Bulk modulus and mean nearest-neighbour distance of crystals that contain titanium

The table below lists the bulk modulus and mean nearest-neighbour distance of 12 crystals that contain titanium, calculated with PET-OMat-S in UPET 0.3.1.

```
crystal              bulk modulus (GPa)  mean nearest-neighbour distance (Å)
TiIrRu2O8 (Cmm2)                 238.82                                 1.97
Ti2MnSnO6 (R3)                   116.31                                 1.97
TiZnNiO4 (Imma)                  161.15                                 1.99
Ti3CrMoN5 (I4mm)                 266.67                                 2.08
TiNb2CrN4 (P2/m)                 259.15                                 2.12
HfTiN (Pmn2_1)                   187.63                                 2.15
TiN (WC type)                    259.72                                 2.15
Hf3Ti2WN6 (Pm)                   266.27                                 2.16
TiNb3CN3 (P4/mmm)                280.15                                 2.21
Ti3Co3SiGe2 (P-62m)              168.23                                 2.45
Ti2TaVSi6Ge2 (C2)                151.00                                 2.54
TiNbAl6 (Cmmm)                   115.08                                 2.70
```

Comparable values of the mean nearest-neighbour distance (1.97 Å for TiIrRu2O8, 1.99 Å for TiZnNiO4) are accompanied by distinctly different values of the bulk modulus (238.82 GPa and 161.15 GPa). No clear relation between the mean nearest-neighbour distance and the bulk modulus is apparent in these data.